# A table of minimum direct gaps for crystals that contain phosphorus

The minimum direct gaps given below for 15 crystals that contain phosphorus come from calculations with PBEsol in GPAW 26.7.0 with local orbitals. All structures were relaxed with PBE before these calculations. The mean atomic mass listed in the table is taken from the formula rather than from the calculations. These calculations do not establish that all the crystals can be made, and some of them exist only on paper.

| crystal | structure | mean atomic mass (u) | minimum direct gap (eV) |
|---|---|---|---|
| BaNb2P2O11 | R-3m | 35.07 | 1.7 |
| AlGa2As2P | P3m1 | 57.87 | 0.8 |
| NaLiNbPS6 | R3 | 34.62 | 1.1 |
| CoP2 | P2_1/c | 40.29 | 0.5 |
| NbPO5 | P4/nmm | 29.12 | 3.2 |
| Ga5SbP4 | Imm2 | 59.43 | 0.5 |
| Sc2BeP2Se | P-6m2 | 39.97 | 1.2 |
| Li3PO4 | Pmn2_1 | 14.47 | 5.9 |
| Al2AsP | Cm | 39.96 | 1.7 |
| BeCdSi2P4 | I-4 | 37.69 | 1.4 |
| Sc2BeP2S | P-6m2 | 32.16 | 1.0 |
| AlGa6As5P2 | Cm | 62.99 | 0.7 |
| AlGaInP3 | P3m1 | 50.74 | 0.9 |
| Sc2BeP2Te | P-6m2 | 48.08 | 1.3 |
| AlGa5P6 | Cm | 46.79 | 1.6 |

On the whole, crystals with a higher mean atomic mass tend to have a smaller minimum direct gap, although the trend is not without exceptions. AlGa5P6 and Sc2BeP2S run against this tendency. Although the mean atomic mass of AlGa5P6 is higher, 46.79 u as against 32.16 u, its minimum direct gap (1.6 eV) is larger than that of Sc2BeP2S (1.0 eV). Al2AsP and NaLiNbPS6 also go against the tendency: Al2AsP has the higher mean atomic mass (39.96 u against 34.62 u), yet its minimum direct gap is larger than that of NaLiNbPS6 (1.7 eV against 1.1 eV). The minimum direct gap grows steadily along Sc2BeP2S 1.0 eV, Sc2BeP2Se 1.2 eV, Sc2BeP2Te 1.3 eV, as one element is replaced by the next heavier member of its group. The 3 crystals that contain oxygen have a mean minimum direct gap of 3.6 eV, compared with 1.1 eV for the others.